### Exercise: volume per atom, density and net spin moment per atom for crystals of three elements

We look at 14 crystals of three elements. The table gives their volume per atom, density and net spin moment per atom. The values were calculated in Quantum ESPRESSO 7.5 with PBE.

| crystal | structure | volume per atom (Å³) | density (g/cm³) | net moment per atom (μB) |
|---|---|---|---|---|
| TaCrC2 | P4/mmm | 10.357 | 10.300 | 0.58 |
| VIrO3 | R3c | 10.675 | 9.058 | 0.00 |
| CoNi2Pd | R3m | 12.206 | 9.616 | 0.85 |
| CdCo2O3 | I-4m2 | 13.188 | 5.840 | 1.01 |
| Co2AgRh | P3m1 | 13.576 | 10.049 | 0.99 |
| HfCoNi | P-4m2 | 13.658 | 12.001 | 0.16 |
| NaMnF3 | cubic perovskite | 14.731 | 3.042 | 1.00 |
| Zr2Fe3Ge | P6_3/mmc | 14.859 | 7.871 | 0.68 |
| SrZrFe4 | F-43m | 16.277 | 6.839 | 1.24 |
| TiCrS3 | R3c | 17.078 | 3.812 | 0.40 |
| Ca2Mn2N | P4/mmm | 19.164 | 3.536 | 0.00 |
| MnIn4Au | I422 | 22.143 | 8.889 | 0.57 |
| V3InO6 | R3 | 23.055 | 2.619 | 0.20 |
| Rb2MnSe2 | Ibam | 34.327 | 3.713 | 1.00 |

Sort the crystals by net spin moment per atom. The density then rises and falls without a clear trend. A similar net spin moment per atom does not mean a similar density. Co2AgRh and Rb2MnSe2 show this. Their net spin moment per atom values are 0.99 μB and 1.00 μB. Their density values are 10.049 g/cm³ and 3.713 g/cm³.